### Elastic constant C44, transverse speed of sound and elastic constant C33 of crystals of space group P3m1

Calculations with MACE-MPA-0 in MACE 0.3.16 were carried out for 7 crystals of space group P3m1, and the resulting elastic constant C44, transverse speed of sound and elastic constant C33 are collected in the table.

```json
[
  {"crystal": "MgHgTeSe", "C44 (GPa)": 14, "transverse speed of sound (km/s)": 1.64, "C33 (GPa)": 65.5},
  {"crystal": "Al7Si7Ge2", "C44 (GPa)": 15, "transverse speed of sound (km/s)": 2.27, "C33 (GPa)": 132.9},
  {"crystal": "HfTiRuN3", "C44 (GPa)": 51, "transverse speed of sound (km/s)": 2.45, "C33 (GPa)": 179.9},
  {"crystal": "V3Co2NiSi3", "C44 (GPa)": 56, "transverse speed of sound (km/s)": 3.06, "C33 (GPa)": 224.1},
  {"crystal": "CoNi2Ru", "C44 (GPa)": 87, "transverse speed of sound (km/s)": 3.24, "C33 (GPa)": 356.3},
  {"crystal": "TaV4CN4", "C44 (GPa)": 68, "transverse speed of sound (km/s)": 3.65, "C33 (GPa)": 536.9},
  {"crystal": "TaNb3SiC3", "C44 (GPa)": 159, "transverse speed of sound (km/s)": 3.80, "C33 (GPa)": 334.8}
]
```

Elastic constant C44 and transverse speed of sound follow each other loosely: the crystals with a higher elastic constant C44 are mostly those with a higher transverse speed of sound. Exceptions exist, such as CoNi2Ru compared with TaV4CN4. The elastic constant C44 of CoNi2Ru (87 GPa) is higher than that of TaV4CN4 (68 GPa), but its transverse speed of sound (3.24 km/s) is lower than 3.65 km/s. The highest transverse speed of sound in the table is found for TaNb3SiC3 (3.80 km/s), and the lowest transverse speed of sound for MgHgTeSe (1.64 km/s).

Not all of these crystals are necessarily accessible in practice. Such calculations cannot show this, and some of the structures are hypothetical.